I ran PBE calculations in the unnamed plane-wave code for 7 crystals of space group C2/m that contain oxygen, and the table below gives the bulk modulus and minimum direct gap that came out of them. Unlike the other columns, the mean atomic mass was not calculated but simply taken from the formula.

<table>
<tr><th>crystal</th><th>bulk modulus (GPa)</th><th>mean atomic mass (u)</th><th>minimum direct gap (eV)</th></tr>
<tr><td>Sr4NbAlO8</td><td>120.64</td><td>42.74</td><td>2.63</td></tr>
<tr><td>ZrHfO4</td><td>175.89</td><td>55.62</td><td>4.33</td></tr>
<tr><td>Cd2P2O7</td><td>103.37</td><td>36.25</td><td>3.38</td></tr>
<tr><td>V2Cd2O7</td><td>82.16</td><td>39.88</td><td>2.67</td></tr>
<tr><td>KSn2BiO6</td><td>79.15</td><td>58.15</td><td>1.97</td></tr>
<tr><td>KHf2BiO6</td><td>79.97</td><td>70.11</td><td>3.26</td></tr>
<tr><td>ZrO2</td><td>159.06</td><td>41.07</td><td>4.58</td></tr>
</table>

The minimum direct gap follows the bulk modulus fairly well, in the sense that crystals whose bulk modulus is higher mostly have a larger minimum direct gap too. Not every pair fits, though. Sr4NbAlO8 has a bulk modulus of 120.64 GPa and KHf2BiO6 one of 79.97 GPa, so Sr4NbAlO8 is the one with the higher bulk modulus, and still its minimum direct gap of 2.63 eV is smaller than the 3.26 eV of KHf2BiO6. The bulk modulus ranges from 79.15 GPa for KSn2BiO6 up to 175.89 GPa for ZrHfO4. KSn2BiO6 and KHf2BiO6 have nearly the same bulk modulus, 79.15 GPa and 79.97 GPa, yet their minimum direct gaps differ clearly, at 1.97 eV and 3.26 eV.